**Crystals that contain gold and their computed formation energy, mean nearest-neighbour distance and effective electron mass**

Calculations with r2SCAN in the unnamed code supply the formation energy, mean nearest-neighbour distance and effective electron mass of 7 crystals that contain gold, and the table collects the results. Unlike the other columns, the mean atomic mass is not computed from the calculations. It is fixed by the formula alone.

```
crystal,mean atomic mass (u),formation energy (eV/atom),mean nearest-neighbour distance (Å),electron mass (mₑ)
TaAu3Te2S2 (Cmm2),136.4,-0.35,2.49,0.26
AlCd2AuSe4 (I-42m),95.6,-0.67,2.49,0.09
AuBiF4 (Cmmm),80.3,-1.67,2.28,0.66
AlGaAu2O4 (R-3m),69.3,-1.70,1.99,0.46
Ga2CuAuS4 (I-4),66.0,-0.59,2.32,0.13
CuAuRe2O8 (I-4),63.4,-1.21,1.83,1.18
Na6AgAuO4 (Cmmm),42.2,-1.16,2.15,1.15
```

If we order the crystals by effective electron mass, we see that those with a larger effective electron mass mostly have a smaller mean nearest-neighbour distance, though not in every case. A counterexample is provided by TaAu3Te2S2, whose effective electron mass of 0.26 mₑ is larger than the 0.13 mₑ of Ga2CuAuS4, while its mean nearest-neighbour distance (2.49 Å) is nevertheless larger than the 2.32 Å of Ga2CuAuS4. CuAuRe2O8 stands out with an effective electron mass of 1.18 mₑ, the largest in the table, while the effective electron mass of AlCd2AuSe4, at 0.09 mₑ, is the smallest.

Calculations of this kind do not show whether all of these crystals can actually be made, and some of them exist only on paper.